### The mean nearest-neighbour distance and surface energy of films that contain germanium from calculation

We calculated the mean nearest-neighbour distance and surface energy of 18 films that contain germanium with SevenNet-l3i5, using SevenNet 0.13.0, and collected the results in the table below.

| crystal | crystal structure | film | mean nearest-neighbour distance (Å) | surface energy (J/m²) |
|---|---|---|---|---|
| Co4SiGe(010) | P2_1/m | 3.7 Å | 2.352 | 1.966 |
| MoGe2(001) | Pnma | 8.5 Å | 2.579 | 1.864 |
| CoGe(100) | C2/m | 17.4 Å | 2.383 | 1.597 |
| Ge2N2O(010) | Cmc2_1 | 11.7 Å | 1.786 | 1.566 |
| ZrTiSi3Ge(100) | C2 | 6.5 Å | 2.622 | 1.421 |
| TiPtGe(110) | half-Heusler | 8.5 Å | 2.544 | 1.381 |
| Co4SiGe3(010) | Cm | 7.3 Å | 2.290 | 1.343 |
| WSiGe(0001) | P3_212 | 6.7 Å | 2.517 | 1.283 |
| W2Si3Ge(010) | Amm2 | 4.6 Å | 2.611 | 1.226 |
| NiIrGe2(100) | Pmn2_1 | 5.4 Å | 2.420 | 1.188 |
| GeSnO4(001) | P2_1/c | 7.5 Å | 1.901 | 1.178 |
| SiGeO4(010) | Cmmm | 9.2 Å | 1.810 | 1.147 |
| Na2ZnGeO4(010) | C2/m | 4.5 Å | 1.963 | 0.926 |
| Si2GeC(11-20) | R3m | 3.4 Å | 1.987 | 0.833 |
| YGe(010) | Cmcm | 5.4 Å | 2.817 | 0.755 |
| SiGe2C(11-20) | R3m | 5.3 Å | 2.023 | 0.598 |
| MgAg2GeTe4(100) | I-42m | 9.5 Å | 2.657 | 0.422 |
| SrCaGe(001) | Pnma | 9.2 Å | 3.061 | 0.380 |

The extremes of the mean nearest-neighbour distance were 3.061 Å for SrCaGe(001) and 1.786 Å for Ge2N2O(010). The mean nearest-neighbour distance and the surface energy did not follow each other in any evident way. A close match in mean nearest-neighbour distance between MoGe2(001) (2.579 Å) and W2Si3Ge(010) (2.611 Å) was not reflected in the surface energy, which was 1.864 J/m² and 1.226 J/m², respectively.